### Properties of point defects in crystals that contain titanium: distance to the site's neighbours and change in volume per atom

Calculations with PET-OMat-S in UPET supplied the distance to the site's neighbours and change in volume per atom shown below for 10 point defects in crystals that contain titanium.

```json
[
  {"crystal": "ZrTi3N4", "crystal structure": "Pm-3m", "defect": "V-doped, cell of 32 atoms", "mean distance to neighbours (Å)": 2.105, "change in volume (%)": -2.34},
  {"crystal": "TiW2CN2", "crystal structure": "P-6m2", "defect": "Mn-doped, cell of 24 atoms", "mean distance to neighbours (Å)": 2.187, "change in volume (%)": -1.55},
  {"crystal": "Hf7TiC4N4", "crystal structure": "Pmm2", "defect": "Mo-doped, cell of 32 atoms", "mean distance to neighbours (Å)": 2.290, "change in volume (%)": -1.03},
  {"crystal": "Ti3Mo5N8", "crystal structure": "Pmm2", "defect": "12.5% H", "mean distance to neighbours (Å)": 2.210, "change in volume (%)": -0.15},
  {"crystal": "TiCoSb", "crystal structure": "R3m", "defect": "12.5% Fe, −2% biaxial strain in the (111) plane", "mean distance to neighbours (Å)": 2.512, "change in volume (%)": 0.30},
  {"crystal": "TiSn3O8", "crystal structure": "C222", "defect": "16.7% Sb", "mean distance to neighbours (Å)": 2.042, "change in volume (%)": 0.35},
  {"crystal": "TiNbAlC", "crystal structure": "P-6m2", "defect": "Hg-doped, cell of 32 atoms", "mean distance to neighbours (Å)": 3.020, "change in volume (%)": 0.84},
  {"crystal": "TiSi2", "crystal structure": "Fddd", "defect": "Hf-doped, cell of 36 atoms", "mean distance to neighbours (Å)": 2.749, "change in volume (%)": 1.36},
  {"crystal": "ZrHfTi2Si4", "crystal structure": "Pm", "defect": "25% As", "mean distance to neighbours (Å)": 2.702, "change in volume (%)": 2.02},
  {"crystal": "Ti4AlN3", "crystal structure": "P6_3/mmc", "defect": "16.7% As", "mean distance to neighbours (Å)": 2.718, "change in volume (%)": 7.88}
]
```

- A larger change in volume per atom generally goes with a larger distance to the site's neighbours in this table, with some exceptions.
- Compared with Mo-doped Hf7TiC4N4, TiSn3O8 with 16.7% Sb has the larger change in volume per atom (0.35 % against −1.03 %) and yet the smaller distance to the site's neighbours (2.042 Å against 2.290 Å).
- A mean distance to the site's neighbours of 2.302 Å is found for the 5 crystals that contain nitrogen, and one of 2.605 Å for the remainder.
- Of the crystals listed, Hg-doped TiNbAlC has the largest distance to the site's neighbours, at 3.020 Å, and TiSn3O8 with 16.7% Sb the smallest, at 2.042 Å.